We calculated the shear modulus and elastic constant C13 of 11 crystals that contain tin with MACE-MPA-0, using MACE, and collect the results in the table below.

| crystal | structure | shear modulus (GPa) | C13 (GPa) |
|---|---|---|---|
| Cu2ZnSnS4 | I-42m | 26 | 56.3 |
| Cd2Sn2Te3Se | P4/mmm | 19 | 21.2 |
| MgSnS2 | P4/mmm | 22 | 36.4 |
| Cu3Ag3Sn2 | P-6m2 | 22 | 65.1 |
| Si3Sn13 | P3m1 | 14 | 31.0 |
| ZnSnO3 | R32 | 50 | 101.1 |
| SrAl2SnO6 | P4/mmm | 51 | 112.4 |
| Si11Sn | P3m1 | 43 | 39.3 |
| Ti2SnPbO6 | P4/mmm | 86 | 126.0 |
| CdSnS3 | R-3 | 15 | 36.6 |
| Co3Ni4Sn4 | P3m1 | 35 | 91.4 |

A higher elastic constant C13 is, for most of the crystals, accompanied by a higher shear modulus. Comparing Cu3Ag3Sn2 and Si11Sn shows a deviation from this behaviour, since Cu3Ag3Sn2 combines a higher elastic constant C13 (65.1 GPa against 39.3 GPa) with a shear modulus that is lower (22 GPa against 43 GPa).